**Density, band gap and mean nearest-neighbour distance of crystals of three elements**

The table lists density, band gap and mean nearest-neighbour distance for 8 crystals of three elements. All values were calculated with LDA in Quantum ESPRESSO.

| crystal | density (g/cm³) | band gap (eV) | mean nearest-neighbour distance (Å) |
|---|---|---|---|
| Au2BrCl (R-3m) | 10.45 | 0.00 | 2.71 |
| AlBN2 (R3m) | 3.40 | 3.04 | 1.63 |
| La5YO9 (P3m1) | 6.77 | 3.72 | 2.36 |
| CuRhO2 (R-3m) | 7.34 | 0.71 | 1.86 |
| TaMoN2 (P-6m2) | 12.52 | 0.00 | 2.18 |
| TiWN (P31m) | 11.69 | 0.00 | 2.05 |
| MgRh2O4 (spinel) | 6.46 | 1.06 | 2.00 |
| RbTaO3 (cubic perovskite) | 8.19 | 2.04 | 2.16 |

Crystals with a higher density mostly have a smaller band gap. The tendency does not hold for La5YO9 and AlBN2. La5YO9 has a higher density (6.77 g/cm³ vs. 3.40 g/cm³). Its band gap is nonetheless larger (3.72 eV vs. 3.04 eV).